## A survey of density, volume per atom and band gap in crystals that contain rubidium

For 11 crystals that contain rubidium we collect here the density, volume per atom and band gap, obtained from calculations with PBEsol in VASP 6.6.1. Unlike the other columns, the mean atomic mass is not calculated but read off from the formula.

| crystal | density (g/cm³) | volume per atom (Å³) | band gap (eV) | mean atomic mass (u) |
|---|---|---|---|---|
| RbGaH8N4 (P4/n) | 2.7 | 9.79 | 3.10 | 15.7 |
| Rb2CaZnF6 (P4/mmm) | 4.1 | 15.77 | 4.67 | 39.0 |
| RbO3F (R3m) | 2.6 | 19.32 | 2.35 | 30.5 |
| Rb2O (rutile) | 3.5 | 29.79 | 0.21 | 62.3 |
| CsRbInAgBr6 (F-43m) | 4.7 | 32.27 | 0.00 | 92.0 |
| Rb8GeSnS8 (F-43m) | 3.2 | 32.27 | 2.04 | 62.9 |
| Rb6CuAuO2 (P-6m2) | 4.0 | 33.34 | 1.05 | 80.5 |
| RbSn3 (P6_3/mmc) | 5.5 | 33.38 | 0.00 | 110.4 |
| Rb3BrCl2 (P-3m1) | 3.1 | 36.65 | 4.43 | 67.9 |
| CsRbPb2Br6 (P4/mmm) | 4.6 | 40.29 | 1.42 | 111.2 |
| CsRbAgSbI6 (P4mm) | 4.8 | 41.76 | 0.00 | 120.9 |

The volume per atom is largest for CsRbAgSbI6 (41.76 Å³) and smallest for RbGaH8N4 (9.79 Å³). The volume per atom and the mean atomic mass broadly go together: where the volume per atom is larger, the mean atomic mass is usually higher as well.

A counterexample is provided by Rb3BrCl2 and CsRbInAgBr6. With a volume per atom of 36.65 Å³, Rb3BrCl2 lies above CsRbInAgBr6 at 32.27 Å³, but its mean atomic mass, at 67.9 u, is lower than the 92.0 u found for CsRbInAgBr6. Averaged over the 3 crystals that contain caesium, the volume per atom is 38.11 Å³, compared with 26.29 Å³ for the remaining ones.